# Table of minimum direct gap and effective electron mass: crystals of four elements

This table holds the minimum direct gap and effective electron mass of 10 crystals of four elements, calculated with TPSS in VASP 6.6.1. Structure relaxation was done earlier, with LDA. The mean atomic mass in the table is not a calculated result. It follows from the formula.

```
crystal      structure  minimum direct gap (eV)  electron mass (mₑ)  mean atomic mass (u)
Mg3Cd4HgSe8         Pm                      1.1                 0.1                 84.68
Sc2GaIn2N5         R3m                      2.0                 0.5                 45.93
Li2MoSnO6          R-3                      2.9                 1.1                 32.45
SiGeSnO6            P2                      3.4                 0.5                 35.05
BaSrZr2O6        Fm-3m                      3.4                 0.5                 50.34
Sr2TiSnO6         P4mm                      3.5                 2.9                 43.78
BaSrHf2O6        Fm-3m                      3.8                 0.4                 67.79
La2GaInO6          R-3                      3.9                 0.5                 55.84
HfSiGeO6            P2                      5.1                 0.7                 41.69
ZrSiGeO6            P2                      5.2                 0.8                 31.99
```

Sorting by mean atomic mass roughly reverses the order by effective electron mass, since higher mean atomic masses tend to come with smaller effective electron masses. One pair that does not fit is Sr2TiSnO6 (mean atomic mass 43.78 u, effective electron mass 2.9 mₑ) and SiGeSnO6 (mean atomic mass 35.05 u, effective electron mass 0.5 mₑ). The mean atomic mass of Sr2TiSnO6 is higher, and still its effective electron mass is larger. I get the largest effective electron mass for Sr2TiSnO6, at 2.9 mₑ, and the smallest effective electron mass for Mg3Cd4HgSe8, at 0.1 mₑ.

I keep in mind that calculations like these say nothing about whether each crystal can be made, and some exist only on paper.